# Young's modulus and Poisson's ratio for a set of crystals that contain nitrogen

This table holds the Young's modulus and Poisson's ratio that I calculated for 12 crystals that contain nitrogen. The calculations were done with PBE in VASP.

| crystal | structure | Young's modulus (GPa) | Poisson's ratio |
|---|---|---|---|
| Si2N2O | Cmc2_1 | 228.66 | 0.2123 |
| Ta2Nb3N5 | C2 | 547.52 | 0.2178 |
| YSc2AlN4 | Cmmm | 303.25 | 0.2354 |
| TiCrN2 | P4/mmm | 411.64 | 0.2374 |
| HfTiN2 | P4/mmm | 423.31 | 0.2376 |
| Al3P2N | I-4m2 | 143.14 | 0.2704 |
| SrLiN | P4_2/mmc | 72.36 | 0.2788 |
| Ti2MoN3 | P-3m1 | 375.62 | 0.2884 |
| Si2Ge3SnN8 | Pm | 194.39 | 0.3066 |
| YGa2N3 | P-3m1 | 192.09 | 0.3182 |
| K2Li2HfTiN4 | I-42m | 66.77 | 0.3216 |
| Ti2N2O | I4/mmm | 121.19 | 0.3801 |

The highest Poisson's ratio in the table belongs to Ti2N2O (0.3801), the lowest to Si2N2O (0.2123). As a rule, the Poisson's ratio is lower where the Young's modulus is higher, though not in every case. This does not hold for HfTiN2 and Si2N2O. Although HfTiN2 has the higher Young's modulus (423.31 GPa against 228.66 GPa), its Poisson's ratio of 0.2376 is higher than that of Si2N2O, 0.2123.